Minimum direct gap, effective hole mass and effective electron mass of crystals of space group P3m1

Listed: 9 crystals of space group P3m1, with their minimum direct gap, effective hole mass and effective electron mass from mBJ calculations in VASP. The geometries used here come from a relaxation with PBEsol.

| crystal | minimum direct gap (eV) | hole mass (mₑ) | electron mass (mₑ) |
|---|---|---|---|
| Mg2Zn3CdS6 | 3.343 | 0.826 | 0.343 |
| ScAl2InN4 | 2.514 | 0.761 | 0.417 |
| MgZnSe2 | 3.098 | 0.544 | 0.224 |
| ZnHgS2 | 1.687 | 0.541 | 0.205 |
| Ga2InN3 | 1.517 | 0.502 | 0.180 |
| AlBP2 | 1.921 | 0.452 | 0.323 |
| B3SbAsP | 2.000 | 0.289 | 0.330 |
| Ga3As2P | 1.877 | 0.219 | 0.151 |
| NaBiTeSe | 1.131 | 0.175 | 0.407 |

Crystals with a larger effective hole mass mostly have a larger minimum direct gap as well. An exception: the effective hole mass of ZnHgS2 is larger than that of B3SbAsP (0.541 mₑ against 0.289 mₑ), but its minimum direct gap is smaller (1.687 eV against 2.000 eV). Range of the effective hole mass: from 0.175 mₑ for NaBiTeSe to 0.826 mₑ for Mg2Zn3CdS6.